Calculated density of states near the Fermi level and Fermi velocity of crystals of two elements

We calculate the density of states near the Fermi level and Fermi velocity of 6 crystals of two elements with HSEsol, using the unnamed plane-wave code, and collect the values in the table below. A relaxation with r2SCAN precedes these calculations and supplies the crystal structures. We take the mean atomic mass from the formula, not from the calculations.

| crystal | DOS within 0.2 eV of the Fermi level (states/eV per atom) | mean atomic mass (u) | mean Fermi velocity (×10⁵ m/s) |
|---|---|---|---|
| Ta3Ru (Fm-3m) | 0.51 | 161.0 | 5.437 |
| Ta3Mo (Fm-3m) | 0.89 | 159.7 | 7.134 |
| Ta3Nb (Fm-3m) | 1.15 | 158.9 | 6.601 |
| TiN (rock salt) | 0.33 | 30.9 | 9.143 |
| TiN (NiAs type) | 0.25 | 30.9 | 5.109 |
| TiN (P6_3/mmc) | 0.39 | 30.9 | 6.055 |

The highest density of states near the Fermi level belongs to Ta3Nb (1.15 states/eV per atom), the lowest to TiN (NiAs type) (0.25 states/eV per atom). Ranking the crystals by density of states near the Fermi level and by mean atomic mass gives broadly similar orders, with a higher density of states near the Fermi level usually meaning a higher mean atomic mass. The tendency does not hold between Ta3Nb and Ta3Ru: the density of states near the Fermi level is 1.15 states/eV per atom for Ta3Nb and 0.51 states/eV per atom for Ta3Ru, but the mean atomic mass is 158.9 u for Ta3Nb and 161.0 u for Ta3Ru, so Ta3Nb has the lower mean atomic mass. For the 3 crystals that contain tantalum, the mean density of states near the Fermi level comes to 0.85 states/eV per atom. The remaining crystals average 0.32 states/eV per atom.